# Sheets that contain cadmium, computed electron affinity and mean nearest-neighbour distance

Calculated electron affinity and mean nearest-neighbour distance for 8 sheets that contain cadmium follow. Method: LDA, program: GPAW.

```
crystal                            form  electron affinity (eV)  mean nearest-neighbour distance (Å)
CdMoTeO6                   single layer                    4.94                                1.842
ZnCd3F8                    single layer                    5.09                                2.117
CdPb3O4                    single layer                    2.96                                2.250
ZnCd3Cl8                   single layer                    3.90                                2.511
CdSnSeS                    single layer                    4.00                                2.540
ZnCd3Br8                   single layer                    3.88                                2.661
CdBr2     parallel, Br over a deeper Br                    4.25                                2.734
ZnCd3I8                    single layer                    4.09                                2.871
```

Within these crystals, mean nearest-neighbour distance says little about electron affinity.